## Calculated density of states near the Fermi level, elastic constant C11 and elastic constant C12 of crystals of four elements

Below are 15 crystals of four elements. For each one, unnamed-code calculations at the PBEsol level give the density of states near the Fermi level, elastic constant C11 and elastic constant C12 shown.

```
crystal,DOS within 0.2 eV of the Fermi level (states/eV per atom),C11 (GPa),C12 (GPa)
HfTi2C2N (I4mm),0.261,510.9,152.71
HfTaNbC3 (P3m1),0.281,583.8,141.22
HfMoSi2C4 (P3m1),0.296,305.9,115.81
Ti2Ta2VC5 (R-3m),0.337,593.0,150.65
Ba2TiMnSe6 (P-3m1),0.344,72.6,35.43
TaWMo2N2 (P4mm),0.347,563.3,270.90
TiVMoC2 (R3m),0.410,470.8,104.18
InAu2PdSb (P3m1),0.419,113.0,91.64
TiNb2GeC4 (P3m1),0.421,269.8,135.85
TaWMoC2 (R3m),0.494,531.6,181.26
TaV2CN2 (P3m1),0.508,592.0,205.55
ZrTiVN3 (I4mm),0.548,511.9,234.11
HfVSiC (P4/mmm),0.652,255.2,136.09
Ti3Ta3SiGe2 (P-62m),0.792,300.8,122.51
Hf2TaWN2 (P4mm),0.827,351.4,224.34
```

The elastic constant C12 ranges from 35.43 GPa for Ba2TiMnSe6 up to 270.90 GPa for TaWMo2N2. In general, a higher elastic constant C12 goes with a higher elastic constant C11 in this table.

The tendency breaks for ZrTiVN3 and Ti2Ta2VC5. With 234.11 GPa against 150.65 GPa, the elastic constant C12 of ZrTiVN3 is higher, yet its elastic constant C11 (511.9 GPa) is lower than that of Ti2Ta2VC5 (593.0 GPa). The 5 crystals that contain nitrogen have a mean elastic constant C12 of 217.52 GPa. The others average 121.46 GPa.